**Computed values of Fermi velocity and formation energy: crystals of space group C2/m**

Values of Fermi velocity and formation energy are given for 12 crystals of space group C2/m. All were calculated with PBE in VASP 6.6.1.

```
crystal,mean Fermi velocity (×10⁵ m/s),formation energy (eV/atom)
FeNi3,2.5,-0.034
CoIr,3.0,0.008
CoRu,3.1,0.124
Fe2NiPt,3.1,-0.080
FePd3,3.2,-0.063
Co2IrRu,3.3,0.105
FePt3,3.4,-0.138
GaInP2,6.5,0.013
Al2NiAg,6.7,-0.201
Cu2H,9.3,0.125
InSn,10.0,0.035
InAg,11.7,0.020
```

The data give no consistent trend of Fermi velocity with formation energy. The 3 crystals that contain indium have a mean Fermi velocity of 9.4 ×10⁵ m/s, the remaining ones a mean of 4.2 ×10⁵ m/s. For CoRu and Cu2H, the formation energy is 0.124 eV/atom and 0.125 eV/atom respectively, nearly the same, whereas the Fermi velocity is 3.1 ×10⁵ m/s and 9.3 ×10⁵ m/s.